Density of states near the Fermi level and Fermi velocity for crystals that contain copper

The table lists density of states near the Fermi level and Fermi velocity for 15 crystals that contain copper, calculated with LAK in VASP. The crystal structures were relaxed beforehand with r2SCAN.

```
crystal                DOS within 0.2 eV of the Fermi level (states/eV per atom)  mean Fermi velocity (×10⁵ m/s)
ZrCu (CsCl type)                                                            1.46                           2.744
CuPtMo2 (Pmm2)                                                              0.51                           4.345
Zr3Cu (Cu3Au type)                                                          1.27                           2.557
CuAuO2 (R-3m)                                                               0.46                           3.432
AlCoCu (half-Heusler)                                                       0.90                           3.808
InCuAgAu (F-43m)                                                            0.25                          14.125
Al2CuAg (Pmm2)                                                              0.22                           8.862
SrCuO2 (P4/mmm)                                                             0.17                           6.864
CuSn (NiAs type)                                                            0.28                          11.836
InCuGe (half-Heusler)                                                       0.20                           8.784
NiCu2Sn (Heusler)                                                           0.40                           7.971
In2CuAg (Pmm2)                                                              0.27                           9.566
CuAuSnBi (P3m1)                                                             0.42                           8.528
NbAlCuRu (Pmmm)                                                             0.40                           5.871
CuAgSnBi (P3m1)                                                             0.34                           9.141
```

Crystals with a higher density of states near the Fermi level mostly have a lower Fermi velocity. CuSn does not fit this trend. Its density of states near the Fermi level is higher than that of SrCuO2 (0.28 states/eV per atom against 0.17 states/eV per atom), yet its Fermi velocity is higher (11.836 ×10⁵ m/s against 6.864 ×10⁵ m/s). In2CuAg and InCuGe likewise go against the tendency. The density of states near the Fermi level of In2CuAg is higher (0.27 states/eV per atom against 0.20 states/eV per atom), and still its Fermi velocity is higher (9.566 ×10⁵ m/s against 8.784 ×10⁵ m/s).